Listed below are 6 crystals of space group R3 with their transverse speed of sound and elastic constant C13. All values were computed with CHGNet 0.3.0 using the chgnet package.

```
crystal     transverse speed of sound (km/s)  C13 (GPa)
Cr3NiO6                                 3.27     103.05
MgTi2NiO6                               3.64      93.75
AlFe2BiO6                               2.61      91.04
ZrTiCoNiO6                              2.73      78.79
Li2NbBiO6                               3.01      70.54
Ti3WPb3O12                              1.14      30.16
```

- The elastic constant C13 ranges from 30.16 GPa for Ti3WPb3O12 to 103.05 GPa for Cr3NiO6.
- Crystals with a higher transverse speed of sound tend to have a higher elastic constant C13 as well.
- The trend does not hold for Li2NbBiO6 against AlFe2BiO6. Although Li2NbBiO6 has a higher transverse speed of sound, 3.01 km/s compared with 2.61 km/s, its elastic constant C13 of 70.54 GPa is lower than the 91.04 GPa of AlFe2BiO6.

Calculations of this kind do not show whether all of these crystals can be made. Some exist only on paper.